The table below lists 10 crystals that contain sulfur. For each crystal it gives the density, volume per atom and band gap. All values were calculated with PBE in VASP.

| crystal | density (g/cm³) | volume per atom (Å³) | band gap (eV) |
|---|---|---|---|
| CaS (zinc blende) | 1.9 | 31.37 | 3.628 |
| Ba2SnPbS4 (P2_1) | 4.8 | 31.20 | 1.285 |
| InTl2SbS4 (P-42c) | 5.3 | 30.22 | 1.035 |
| LiScS2 (P3m1) | 2.1 | 22.67 | 0.758 |
| Cd3Se2S (P3m1) | 5.1 | 28.54 | 0.554 |
| Sn6TeSe3S2 (Cm) | 5.3 | 30.05 | 0.000 |
| Na2Sb2S3O3 (R3) | 3.7 | 19.26 | 0.000 |
| Ta2S5 (I4/mmm) | 3.6 | 34.37 | 0.000 |
| Mn2TeS (Cm) | 4.2 | 26.85 | 0.000 |
| Zr4HfS10 (R-3m) | 4.7 | 20.38 | 0.000 |

Next, compare the density with the band gap. In this table, the two show no clear relation.